## Data on distance to the site's neighbours and density of states near the Fermi level for point defects in crystals that contain gold

Calculations with r2SCAN+SOC in the unnamed plane-wave code gave the distance to the site's neighbours and density of states near the Fermi level shown here for 8 point defects in crystals that contain gold.

| crystal | crystal structure | defect | mean distance to neighbours (Å) | DOS within 0.4 eV of the Fermi level (states/eV per atom) |
|---|---|---|---|---|
| CaAu2Ge2 | I4/mmm | Sb-doped, cell of 25 atoms | 2.8287 | 0.29 |
| CuAu | P4/mmm | 25% Ag | 2.7377 | 0.29 |
| Cu3Au | Cu3Au type | In-doped, cell of 32 atoms | 2.6691 | 0.30 |
| Au5Sn | R32 | Zr-doped, cell of 24 atoms | 2.9120 | 0.32 |
| AuSn | NiAs type | Na-doped, cell of 32 atoms | 2.9649 | 0.32 |
| Au | fcc | Nb-doped, cell of 27 atoms | 2.8778 | 0.46 |
| Nb3Au2 | I4/mmm | Ag-doped, cell of 25 atoms | 3.0308 | 0.63 |
| Ti3Au | Pm-3n | Cd-doped, cell of 64 atoms | 2.8843 | 0.97 |

Where the density of states near the Fermi level is higher, the distance to the site's neighbours is mostly larger as well. An exception is Cd-doped Ti3Au: its density of states near the Fermi level is higher than that of Na-doped AuSn (0.97 states/eV per atom against 0.32 states/eV per atom), but its distance to the site's neighbours is smaller (2.8843 Å against 2.9649 Å). The largest distance to the site's neighbours in the table belongs to Ag-doped Nb3Au2 (3.0308 Å), the smallest distance to the site's neighbours to In-doped Cu3Au (2.6691 Å).